The table below lists density of states near the Fermi level and substitution energy for 9 tungsten-doped crystals. All values were calculated at the PBEsol level with VASP 6.6.1.

| crystal | crystal structure | defect | DOS within 0.4 eV of the Fermi level (states/eV per atom) | substitution energy (eV) |
|---|---|---|---|---|
| CrN | rock salt | W-doped, cell of 32 atoms | 0.87 | 0.286 |
| TaMo | Cmmm | W-doped, cell of 32 atoms | 0.66 | -0.041 |
| ZrTiH2 | Pmmm | W-doped, cell of 32 atoms | 0.58 | 1.346 |
| AgMo | P2_1/m | W-doped, cell of 32 atoms | 0.56 | 0.222 |
| TaAl3 | Cmmm | W-doped, cell of 36 atoms | 0.49 | 0.610 |
| Hf3P2 | Pnma | W-doped, cell of 40 atoms | 0.46 | 1.992 |
| NbMoB4 | P6/mmm | W-doped, cell of 24 atoms | 0.41 | 1.896 |
| TiSi2 | Fddd | W-doped, cell of 36 atoms | 0.32 | 0.568 |
| Zr3Hf2NbN6 | P3m1 | W-doped, cell of 48 atoms | 0.29 | 2.388 |

A higher substitution energy mostly goes with a lower density of states near the Fermi level in this set. W-doped ZrTiH2 and W-doped TiSi2 do not follow this tendency. W-doped ZrTiH2 has the higher substitution energy (1.346 eV against 0.568 eV), but its density of states near the Fermi level (0.58 states/eV per atom) is higher than that of W-doped TiSi2 (0.32 states/eV per atom). The highest substitution energy in the table belongs to W-doped Zr3Hf2NbN6 (2.388 eV), the lowest to W-doped TaMo (-0.041 eV). Only neutral defects are considered. Atoms are exchanged with the pure elements.